Using the unnamed code with r2SCAN, we calculated the mean nearest-neighbour distance, formation energy and band gap of 15 crystals that contain bismuth. Here are the numbers. Unlike the other columns, the mean atomic mass is simply worked out from the formula.

\begin{tabular}{lrrrr}
\hline
crystal & mean atomic mass (u) & mean nearest-neighbour distance (Å) & formation energy (eV/atom) & band gap (eV) \\
\hline
KTi2BiO6 (P4/mmm) & 44.0 & 2.094 & -2.62 & 2.26 \\
NaBiO3 (R3c) & 56.0 & 2.129 & -1.23 & 0.79 \\
BaNaSnBiO6 (F-43m) & 58.4 & 2.225 & -1.78 & 0.00 \\
Mg4Bi2O (I4/mmm) & 75.9 & 2.421 & -0.97 & 0.25 \\
Gd2BiO2 (I4/mmm) & 111.1 & 2.525 & -2.86 & 0.00 \\
Ni2SnBi (P-3m1) & 111.3 & 2.586 & -0.09 & 0.00 \\
Ca4BiPO (I4mm) & 59.5 & 2.594 & -1.81 & 1.44 \\
ZnSiBi2 (I-42d) & 127.9 & 2.705 & 0.20 & 0.00 \\
Lu2BiAs (P4/nmm) & 158.5 & 2.779 & -0.86 & 0.00 \\
Ca3BiP (P-6m2) & 72.0 & 2.898 & -0.95 & 0.58 \\
ScGeBiTe4 (I-4m2) & 119.6 & 2.940 & -0.48 & 0.00 \\
Li2AgBi (F-43m) & 82.7 & 2.941 & -0.39 & 0.00 \\
GeBi2Te4 (I-4m2) & 143.0 & 3.046 & -0.06 & 0.00 \\
BaAgBi (P6\_3/mmc) & 151.4 & 3.154 & -0.79 & 0.00 \\
PbBi (P4/mmm) & 208.1 & 3.512 & 0.09 & 0.00 \\
\hline
\end{tabular}

The mean nearest-neighbour distance is largest for PbBi (3.512 Å) and smallest for KTi2BiO6 (2.094 Å). As a rule of thumb for this table, the larger the mean nearest-neighbour distance, the higher the mean atomic mass, although the trend is not strict.

One exception is Ca3BiP compared with Ni2SnBi: Ca3BiP has the larger mean nearest-neighbour distance of the two (2.898 Å against 2.586 Å), yet its mean atomic mass is lower (72.0 u against 111.3 u). Li2AgBi is another exception: its mean nearest-neighbour distance is larger than that of ZnSiBi2 (2.941 Å against 2.705 Å), yet its mean atomic mass is lower (82.7 u against 127.9 u).

Calculations of this kind do not show whether all of these crystals can be made, and some of them exist only on paper.